For 16 crystals of space group R-3, we calculated the longitudinal speed of sound, Young's modulus, elastic constant C11 and elastic constant C44 with SevenNet-l3i5, using SevenNet. The results are given below.

```
crystal,longitudinal speed of sound (km/s),Young's modulus (GPa),C11 (GPa),C44 (GPa)
La3Pd2,2.573,10.63,51.51,5
LiNbS3,4.170,40.12,69.39,11
Li2TaNbSe6,3.744,63.37,69.53,36
CoCu5Sn6,3.608,51.84,95.46,35
Al3GaSe6,4.155,57.64,106.31,14
Na2Ca6BiSbO12,5.552,106.21,120.65,49
Zr3Hf3AlPb,3.620,65.06,130.92,39
Zr3Hf3AlGe,4.112,101.76,153.76,50
La2HgSnO6,3.847,48.16,160.79,14
Sr2LaTaO6,5.307,122.70,205.42,39
Li2NbBiO6,5.958,164.41,210.43,73
HfZnIn2O6,5.256,138.65,230.44,49
Na2TaNbO6,5.998,143.34,235.54,32
Li2NbVO6,7.697,196.90,235.97,89
HfNiO3,5.472,162.29,282.75,59
FeCo12Ir,4.938,201.96,301.05,68
```

The Young's modulus is highest for FeCo12Ir (201.96 GPa) and lowest for La3Pd2 (10.63 GPa). The elastic constant C11 mostly increases together with the Young's modulus. The trend does not hold for Li2TaNbSe6 and La2HgSnO6. Although the Young's modulus of Li2TaNbSe6 is higher (63.37 GPa compared with 48.16 GPa), its elastic constant C11 is lower, at 69.53 GPa against 160.79 GPa.